# Calculated maximum gap near the Fermi level and maximum atomic spin moment for hafnium-doped crystals

In this exercise we look at 9 hafnium-doped crystals. For each one, the maximum gap near the Fermi level and maximum atomic spin moment were calculated with r2SCAN, using VASP.

```
crystal    crystal structure                      defect  max. gap near the Fermi level (eV)  max. spin moment of an atom (μB)
ZnTe                wurtzite  Hf-doped, cell of 36 atoms                               1.460                              1.06
YAlO3                    R32  Hf-doped, cell of 40 atoms                               3.942                              0.43
LiLa2FeO6                R-3  Hf-doped, cell of 40 atoms                               0.964                              2.48
K3TaO8                 I-42m  Hf-doped, cell of 48 atoms                               3.682                              0.11
YScTa2O8                  P2  Hf-doped, cell of 48 atoms                               4.617                              0.17
LiNbO3                   R3c  Hf-doped, cell of 40 atoms                               3.277                              0.39
LuYTa2O8                  C2  Hf-doped, cell of 24 atoms                               4.396                              0.23
BiFeO3                   R3c  Hf-doped, cell of 30 atoms                               1.681                              3.97
NbAlO4                  C2/m  Hf-doped, cell of 36 atoms                               3.212                              0.62
```

The maximum gap near the Fermi level ranges from 0.964 eV for Hf-doped LiLa2FeO6 up to 4.617 eV for Hf-doped YScTa2O8. As a rule, a larger maximum atomic spin moment tends to come with a smaller maximum gap near the Fermi level in this table, though not in every case. Compare Hf-doped LuYTa2O8 and Hf-doped K3TaO8. Hf-doped LuYTa2O8 has the larger maximum atomic spin moment, 0.23 μB against 0.11 μB. But its maximum gap near the Fermi level, 4.396 eV, is larger than the 3.682 eV of Hf-doped K3TaO8.